This brief covers 12 strontium vacancies. The outward shift of the neighbours, defect formation energy and maximum shift of a host atom in the table come from my r2SCAN calculations in VASP 6.6.1.

| crystal | crystal structure | defect | mean outward shift of neighbours (Å) | defect formation energy (eV) | max. shift of a host atom (Å) |
|---|---|---|---|---|---|
| SrCuSb | P6_3/mmc | Sr vacancy, cell of 23 atoms | −0.020 | 3.64 | 0.07 |
| Sr3Te2Se | P-6m2 | Sr vacancy (next to 3 Se and 3 Te), cell of 23 atoms | 0.117 | 6.37 | 0.52 |
| SrHfFe2O6 | R3 | Sr vacancy, cell of 39 atoms | 0.033 | 8.01 | 0.28 |
| Sr2ZrRuO6 | I4/m | Sr vacancy, cell of 29 atoms | 0.057 | 5.92 | 0.27 |
| SrYPb6 | Fm-3m | Sr vacancy, cell of 31 atoms | −0.148 | 1.96 | 0.15 |
| Sr | bcc | Sr vacancy, cell of 31 atoms | −0.178 | 0.92 | 0.18 |
| SrHfB2C2 | P-3m1 | Sr vacancy, cell of 23 atoms | −0.001 | −1.71 | 0.02 |
| SrSnP | P4/nmm | Sr vacancy, cell of 23 atoms | 0.013 | 4.64 | 0.06 |
| SrSi2 | P4_132 | Sr vacancy, cell of 23 atoms | 0.053 | 2.80 | 0.16 |
| SrCuP | P6_3/mmc | Sr vacancy, cell of 23 atoms | −0.021 | 3.61 | 0.08 |
| Sr4MgZnN4 | Cmmm | Sr vacancy (site 2 of 2), cell of 29 atoms | 0.213 | 5.27 | 0.24 |
| SrAg2Si2 | I4/mmm | Sr vacancy, cell of 24 atoms | −0.025 | 4.05 | 0.04 |

I see a tendency for a larger outward shift of the neighbours to go with a higher defect formation energy. It is not without exceptions. The Sr vacancy in SrHfB2C2 and the Sr vacancy in SrAg2Si2 do not fit the tendency. With −0.001 Å against −0.025 Å, the Sr vacancy in SrHfB2C2 has the larger outward shift of the neighbours, while its defect formation energy of −1.71 eV is lower than the 4.05 eV of the Sr vacancy in SrAg2Si2. I find another exception in the Sr vacancy in Sr4MgZnN4 and the Sr vacancy in SrHfFe2O6: the Sr vacancy in Sr4MgZnN4 has the larger outward shift of the neighbours of the two (0.213 Å versus 0.033 Å) and still shows a lower defect formation energy (5.27 eV versus 8.01 eV). I treat the defects as neutral, with energies for exchange of atoms with the pure elements.